**Volumes per atom of crystals that contain aluminium**

The table lists volumes per atom for 9 crystals that contain aluminium, calculated with PBE in VASP. Unlike the other columns, mean atomic mass needs no calculation beyond the formula.

```
crystal               mean atomic mass (u)  volume per atom (Å³)
AlH2 (Cmmm)                             10                   8.8
AlO6 (R-3m)                             18                  12.2
NbAl4N3 (Im-3m)                         30                  12.1
Ca4AlO (I422)                           34                  27.5
AlNi3 (Fm-3m)                           51                  11.4
PrAlF (P4/mmm)                          62                  24.2
Ga3AlAs4 (P-4m2)                        67                  23.7
Al2Pt (antifluorite)                    83                  17.5
Ba3Al (I4/mmm)                         110                  43.1
```

Crystals with a larger volume per atom mostly have a higher mean atomic mass as well. The trend fails for Ca4AlO against Al2Pt. Volume per atom: 27.5 Å³ and 17.5 Å³. Mean atomic mass: 34 u and 83 u. So Ca4AlO has the larger volume per atom, yet its mean atomic mass is lower. Volume per atom ranges from 8.8 Å³ for AlH2 to 43.1 Å³ for Ba3Al.